### Crystals of space group Fm-3m: calculated density and volume per atom

The following table contains calculated density and volume per atom for 13 crystals of space group Fm-3m. All calculations used AM05 and were run in VASP 6.6.1. Whether each of these crystals can actually be prepared is not addressed by the calculations, and several exist only as theoretical structures.

| crystal | density (g/cm³) | volume per atom (Å³) |
|---|---|---|
| CuPt7 | 20.5 | 14.497 |
| GaPt7 | 20.2 | 14.780 |
| ZnWPb2O6 | 10.0 | 12.637 |
| Cu7Pd | 9.7 | 11.808 |
| TiMo3 | 9.2 | 15.146 |
| GaFe3 | 8.7 | 11.335 |
| Ba2HfTiO6 | 7.4 | 13.406 |
| Sr2TaGaO6 | 7.0 | 12.304 |
| Sr2TaInO6 | 6.9 | 13.668 |
| Sr2MgWO6 | 6.4 | 12.399 |
| GeAsO3 | 5.6 | 11.541 |
| Ca6PbBiN2 | 4.9 | 23.079 |
| Cs2SnCl6 | 3.2 | 33.905 |

For the crystals considered here, knowing the volume per atom gives little indication of the density. For each crystal the density was obtained as the mean atomic mass over the volume per atom, taking the mass in u and the volume in Å³, and converting to g/cm³ with a factor of 1.6605. The density ranges from 3.2 g/cm³ for Cs2SnCl6 to 20.5 g/cm³ for CuPt7.